Below are net spin moment per atom and volume per atom of 17 crystals of space group Cmmm, all computed with PBE+U using VASP 6.6.1.

| crystal | net moment per atom (μB) | volume per atom (Å³) |
|---|---|---|
| Li4Gd7Zn4Si10 | 2.005 | 18.75 |
| Gd4Ni13C4 | 1.335 | 13.12 |
| Sr2Lu2Mn4O11 | 0.842 | 12.13 |
| Eu2Mg16Pt7 | 0.571 | 21.29 |
| NaNi5F12 | 0.500 | 11.71 |
| Rb2CdCoF6 | 0.300 | 16.54 |
| La4FeCoO8 | 0.211 | 13.93 |
| TlNi5F12 | 0.087 | 12.65 |
| Sr4MnOsO8 | 0.071 | 14.31 |
| Sr2CoBi2O6 | 0.045 | 15.77 |
| Ca4NbVO8 | 0.000 | 13.36 |
| Sr4MnWO8 | 0.000 | 15.05 |
| Sr4TaCoO8 | 0.000 | 13.80 |
| Ba2La2V4O11 | 0.000 | 13.58 |
| RbCo2F7 | 0.000 | 13.44 |
| KCo2F7 | 0.000 | 12.92 |
| Ca4FeWO8 | 0.000 | 13.50 |

Sorting by the net spin moment per atom gives no clear trend in the volume per atom. For the 3 entries that contain nickel, the mean volume per atom comes to 12.49 Å³, compared with 14.88 Å³ for the rest.